**Table of electron affinity and ionisation energy for sheets that contain sulfur**

The electron affinity and ionisation energy given here for 12 sheets that contain sulfur are calculated values (r2SCAN, VASP 6.6.1). The calculations used crystal structures that had been relaxed with rev-vdW-DF2.

```
crystal,form,electron affinity (eV),ionisation energy (eV)
ZrSeS,4 layers,5.299,6.167
Sc2Ge2S5,2 layers,4.973,6.126
CrPS4,2 layers,4.883,6.084
MnPtS4,2 layers,5.531,5.968
WS2,single layer,3.873,5.888
CdSnP2S6,single layer,3.700,5.857
GeSnS3,2 layers,3.933,5.706
MoS2,4 layers,4.379,5.513
GeS,4 layers,3.579,5.067
GeSb2Te2S2,2 layers,4.856,4.998
Ge2SeS,3 layers,3.559,4.863
SnS,3 layers,3.333,4.495
```

Crystals with a larger electron affinity tend to have a higher ionisation energy, although not without exception. Compared with CdSnP2S6, GeSb2Te2S2 has a larger electron affinity (4.856 eV against 3.700 eV) and nevertheless a lower ionisation energy (4.998 eV against 5.857 eV).

The same deviation occurs for MnPtS4 relative to Sc2Ge2S5. The larger electron affinity belongs to MnPtS4 (5.531 eV vs. 4.973 eV), but its ionisation energy is lower (5.968 eV vs. 6.126 eV). The highest ionisation energy in the table is found for ZrSeS, with 6.167 eV. The lowest ionisation energy is that of SnS, with 4.495 eV.